# A table of calculated substitution energy, distance to the site's neighbours, gap between filled and empty levels and change in volume per atom for point defects in crystals that contain arsenic

For 6 point defects in crystals that contain arsenic, the substitution energy, distance to the site's neighbours, gap between filled and empty levels and change in volume per atom were computed at the PBEsol level with GPAW. The values are given in the table.

| crystal | crystal structure | defect | substitution energy (eV) | mean distance to neighbours (Å) | gap between filled and empty levels (eV) | change in volume (%) |
|---|---|---|---|---|---|---|
| AlInAs2 | P-4m2 | Ge-doped, cell of 32 atoms | 1.58 | 2.5413 | 0.00 | 0.9 |
| AlGa5As6 | P3m1 | In-doped, cell of 48 atoms | 0.36 | 2.5789 | 0.44 | 0.9 |
| AlGa2As3 | P6_3mc | In-doped, cell of 36 atoms | 0.29 | 2.5964 | 0.61 | 1.1 |
| TaNb3As2P2 | Cm | Ti-doped, cell of 24 atoms | −0.05 | 2.5347 | 0.00 | −0.3 |
| Al5GaAs6 | P3m1 | In-doped, cell of 48 atoms | 0.32 | 2.5829 | 1.13 | 0.8 |
| GaAl3As4 | P-43m | Zn-doped, cell of 32 atoms | 0.84 | 2.4388 | 0.00 | −0.3 |

- The gap between filled and empty levels of In-doped AlGa5As6 (0.44 eV) and that of In-doped Al5GaAs6 (1.13 eV) differed clearly, although their distance to the site's neighbours was nearly the same, at 2.5789 Å and 2.5829 Å.
- Crystals with a larger distance to the site's neighbours mostly showed a larger gap between filled and empty levels as well.
- The comparison of In-doped AlGa2As3 with In-doped Al5GaAs6 ran counter to this: a distance to the site's neighbours of 2.5964 Å against 2.5829 Å came with a gap between filled and empty levels of 0.61 eV against 1.13 eV, so the gap between filled and empty levels of In-doped AlGa2As3 was smaller.

Neutral defects were assumed throughout. Atoms added or removed were exchanged with the pure elements when computing defect energies.